For 10 crystals of space group Pmc2_1, the density, formation energy and mean nearest-neighbour distance were calculated with PBE, using VASP, and are collected in the table that follows. The mean atomic mass in the table is not a result of the calculations. It follows directly from the chemical formula.

| crystal | density (g/cm³) | formation energy (eV/atom) | mean atomic mass (u) | mean nearest-neighbour distance (Å) |
|---|---|---|---|---|
| ZrTa3Si2 | 11.3 | −0.5951 | 115.04 | 2.626 |
| FeCo2WP2 | 10.0 | −0.4814 | 69.92 | 2.235 |
| HfCo2MoSi2 | 9.2 | −0.7034 | 74.75 | 2.393 |
| MgCdSn2O6 | 6.5 | −1.6953 | 47.01 | 2.099 |
| YTiCoNi | 6.3 | −0.2055 | 63.60 | 2.494 |
| La2Te2BrCl | 6.0 | −1.9011 | 108.06 | 3.143 |
| Ga2SbAs | 5.2 | −0.2215 | 84.03 | 2.543 |
| MnZnO2 | 4.9 | −1.3703 | 38.08 | 2.021 |
| Ga2AsP | 4.6 | −0.3679 | 61.34 | 2.409 |
| Al2SbAs | 3.9 | −0.2981 | 62.66 | 2.540 |

The mean nearest-neighbour distance is largest for La2Te2BrCl, which reaches 3.143 Å, and smallest for MnZnO2, which has 2.021 Å. A general tendency may be observed here: the higher the mean atomic mass, the larger, as a rule, the mean nearest-neighbour distance. The tendency does not hold in every case. Compare HfCo2MoSi2 and Al2SbAs: the former has the higher mean atomic mass (74.75 u against 62.66 u), but its mean nearest-neighbour distance is smaller (2.393 Å against 2.540 Å). FeCo2WP2 and Ga2AsP provide another counterexample. With 69.92 u against 61.34 u, FeCo2WP2 has the higher mean atomic mass of the two, but its mean nearest-neighbour distance, 2.235 Å, is smaller than the value of 2.409 Å for Ga2AsP.